## Mean nearest-neighbour distance, electron affinity and minimum direct gap in a set of films with (001) faces

This entry holds the mean nearest-neighbour distance, electron affinity and minimum direct gap of 11 films with (001) faces, as calculated with PBEsol in Quantum ESPRESSO 7.5.

```
crystal        crystal structure                    film  mean nearest-neighbour distance (Å)  electron affinity (eV)  minimum direct gap (eV)
CsReN2F2(001)               C2/c                   9.2 Å                               1.9891                    3.62                    1.629
ZrO2(001)                   Pnma                  12.9 Å                               2.0806                    4.28                    3.460
NaBr(001)              rock salt                  14.8 Å                               2.9403                    2.19                    4.167
LiCl(001)              rock salt                  10.3 Å                               2.4636                    1.15                    5.964
CsI(001)                       –  8 Å, Cs at the surface                               3.7504                    1.48                    4.000
Sb2O3(001)                  Pccn                  10.8 Å                               2.0148                    3.47                    2.067
PbF2(001)               P4_12_12                   6.0 Å                               2.3084                    2.08                    4.094
KCl(001)               rock salt                  18.7 Å                               3.1045                    1.21                    5.042
TiO2(001)               P4_2/mnm                   7.4 Å                               1.8613                    4.10                    1.690
LaTaO4(001)               P2_1/c                  11.5 Å                               1.9889                    1.79                    3.935
AgCl(001)              rock salt                   8.2 Å                               2.6959                    4.42                    2.504
```

There is a tendency for minimum direct gap and mean nearest-neighbour distance to go up together, with some exceptions. The tendency does not hold for LiCl(001) and CsI(001). Although LiCl(001) has the larger minimum direct gap, 5.964 eV compared with 4.000 eV, its mean nearest-neighbour distance of 2.4636 Å is smaller than the 3.7504 Å of CsI(001). CsI(001) and LaTaO4(001) have nearly the same minimum direct gap (4.000 eV and 3.935 eV), but their mean nearest-neighbour distances differ clearly, 3.7504 Å against 1.9889 Å.